Point defects in crystals that contain tin: outward shift of the neighbours, defect formation energy and maximum shift of a host atom

For 10 point defects in crystals that contain tin, I calculated the outward shift of the neighbours, defect formation energy and maximum shift of a host atom with PBE in GPAW. The results are in the table below.

| crystal | crystal structure | defect | mean outward shift of neighbours (Å) | defect formation energy (eV) | max. shift of a host atom (Å) |
|---|---|---|---|---|---|
| Ca2SnPCl3 | P4/mmm | Cl vacancy (next to 2 Ca and 2 Sn), cell of 27 atoms | −0.3 | 2.89 | 0.768 |
| Ge3Sn | P6_3mc | Sn vacancy, cell of 31 atoms | −0.3 | 2.14 | 0.513 |
| Si3Ge4Sn | P3m1 | Si-on-Ge antisite (site 5 of 8), cell of 48 atoms | 0.0 | 0.01 | 0.050 |
| Si4Ge5Sn | Cm | Ge vacancy (site 5 of 5), cell of 29 atoms | −0.5 | 1.90 | 1.985 |
| Si2SnC3 | Cm | C-on-Si antisite (site 3 of 4), cell of 24 atoms | −0.1 | 4.86 | 0.368 |
| Si2GeSn | P-4m2 | Ge-on-Sn antisite, cell of 32 atoms | −0.1 | −0.26 | 0.131 |
| BaSn2PbF8 | – | F vacancy (site 4 of 4), sheet, cell of 23 atoms | −0.4 | 5.01 | 0.394 |
| LiScSn | half-Heusler | Sc-on-Sn antisite, cell of 24 atoms | 0.1 | 4.04 | 0.103 |
| GeSnO4 | Pmn2_1 | Ge vacancy, cell of 23 atoms | 0.1 | 10.97 | 0.336 |
| Cu2ZnSnSe4 | I-4 | Cu vacancy (site 2 of 2), cell of 31 atoms | −0.1 | 0.50 | 0.082 |

The outward shift of the neighbours and the maximum shift of a host atom tend to move in opposite directions: crystals with a larger outward shift of the neighbours mostly show a smaller maximum shift of a host atom. For the Ge vacancy in GeSnO4 and the Cu vacancy in Cu2ZnSnSe4 the tendency is reversed. The outward shift of the neighbours is 0.1 Å for the Ge vacancy in GeSnO4 and −0.1 Å for the Cu vacancy in Cu2ZnSnSe4, while the maximum shift of a host atom is 0.336 Å and 0.082 Å, so that the maximum shift of a host atom of the Ge vacancy in GeSnO4 is larger despite its larger outward shift of the neighbours. The largest maximum shift of a host atom belongs to the Ge vacancy in Si4Ge5Sn (1.985 Å), and the smallest maximum shift of a host atom to the Si-on-Ge antisite in Si3Ge4Sn (0.050 Å). For clarity, the defects carry no charge, and the energies assume that atoms are exchanged with the pure elements.